Calculations with PBEsol, performed in Quantum ESPRESSO, provide the distance to the site's neighbours and maximum gap near the Fermi level of the 9 point defects in crystals that contain sulfur shown below.

```
crystal  crystal structure                            defect  mean distance to neighbours (Å)  max. gap near the Fermi level (eV)
NbS2I2                   –                   8.33% Te, sheet                           2.8584                               0.887
WS2                      –                      25% V, sheet                           2.3482                               1.429
RbSO2F              P2_1/m                           12.5% H                           1.3894                               1.707
MnS                   R-3m         P-doped, cell of 28 atoms                           2.3923                               0.282
CsHSO4              P2_1/c         F-doped, cell of 28 atoms                           1.7116                               3.339
NbReS4                   –                     25% Ta, sheet                           2.4342                               1.399
ZrSeS                    –  P-doped, sheet, cell of 36 atoms                           2.5183                               0.466
BaZnSO                Cmcm                          12.5% In                           2.1203                               1.737
Pb4SeS3               R-3m                            25% Au                           2.7499                               0.232
```

- Crystals with a larger maximum gap near the Fermi level generally have a smaller distance to the site's neighbours.
- Against this tendency, the distance to the site's neighbours of NbS2I2 with 8.33% Te is larger than that of P-doped MnS, 2.8584 Å as opposed to 2.3923 Å, even though NbS2I2 with 8.33% Te has the larger maximum gap near the Fermi level of the two (0.887 eV as opposed to 0.282 eV).
- In terms of maximum gap near the Fermi level, RbSO2F with 12.5% H (1.707 eV) and BaZnSO with 12.5% In (1.737 eV) are almost indistinguishable. Their distance to the site's neighbours, however, is 1.3894 Å and 2.1203 Å respectively.
- The 3 crystals that contain oxygen have a mean distance to the site's neighbours of 1.7404 Å, compared with 2.5502 Å for the rest.